Computed lattice parameter a and band gap for a set of crystals of the CsCl type

Here we compare 8 crystals of the CsCl type in terms of their lattice parameter a and band gap. The values were computed with MS2, using VASP 6.6.1. Only the mean atomic mass is not a calculated quantity here. It is determined by the chemical formula.

| crystal | mean atomic mass (u) | a (Å) | band gap (eV) |
|---|---|---|---|
| CsCl | 84.18 | 4.15 | 5.86 |
| CsI | 129.91 | 4.61 | 4.55 |
| RbI | 106.18 | 4.43 | 4.23 |
| KI | 83.00 | 4.29 | 4.09 |
| MnZn | 60.16 | 2.95 | 0.00 |
| AlRu | 64.03 | 2.98 | 0.00 |
| ScAl | 35.97 | 3.35 | 0.00 |
| AgRu | 104.47 | 3.10 | 0.00 |

Crystals with a larger lattice parameter a mostly show a larger band gap too, even if a few do not follow this pattern. One exception is RbI: its lattice parameter a of 4.43 Å is larger than that of CsCl (4.15 Å), but its band gap, 4.23 eV, is smaller than the 5.86 eV of CsCl.